Calculations with r2SCAN in the unnamed code yield the density, formation energy and mean nearest-neighbour distance of the 13 crystals that contain nitrogen in the table.

\begin{tabular}{lrrr}
\hline
crystal & density (g/cm³) & formation energy (eV/atom) & mean nearest-neighbour distance (Å) \\
\hline
Ag5I2N (R-3m) & 7.34 & 0.29 & 2.595 \\
GaIn4N5 (R-3m) & 8.31 & 0.06 & 2.274 \\
Zr3HfN4 (P4/mmm) & 8.83 & -1.92 & 2.268 \\
Hf3CN2 (P-3m1) & 13.37 & -1.69 & 2.262 \\
HfTa3CN3 (Pm-3m) & 14.68 & -1.15 & 2.221 \\
Sc3Ga2N5 (R-3m) & 5.41 & -1.36 & 2.182 \\
HfTi2C2N (P-3m1) & 8.07 & -1.35 & 2.178 \\
NbVN2 (P-6) & 7.33 & -1.28 & 2.124 \\
Nb2V2CN3 (Imm2) & 7.17 & -1.03 & 2.115 \\
La3Si2N3O4 (I-4m2) & 6.74 & -2.42 & 2.098 \\
Y2Al3In3N8 (Cmm2) & 5.31 & -0.95 & 2.036 \\
ScAlN2 (P3m1) & 3.36 & -1.66 & 1.939 \\
Ga3AlN4 (Cm) & 5.45 & -0.89 & 1.918 \\
\hline
\end{tabular}

Crystals with a higher density tend to have a larger mean nearest-neighbour distance as well. A counterexample is HfTa3CN3, whose density of 14.68 g/cm³ is higher than the 7.34 g/cm³ of Ag5I2N, while its mean nearest-neighbour distance, 2.221 Å, is smaller than the 2.595 Å found for Ag5I2N. Of the crystals listed, HfTa3CN3 has the highest density, at 14.68 g/cm³, and ScAlN2 the lowest density, at 3.36 g/cm³. Averaged over the 4 crystals that contain hafnium, the density is 11.24 g/cm³, against 6.27 g/cm³ for the rest.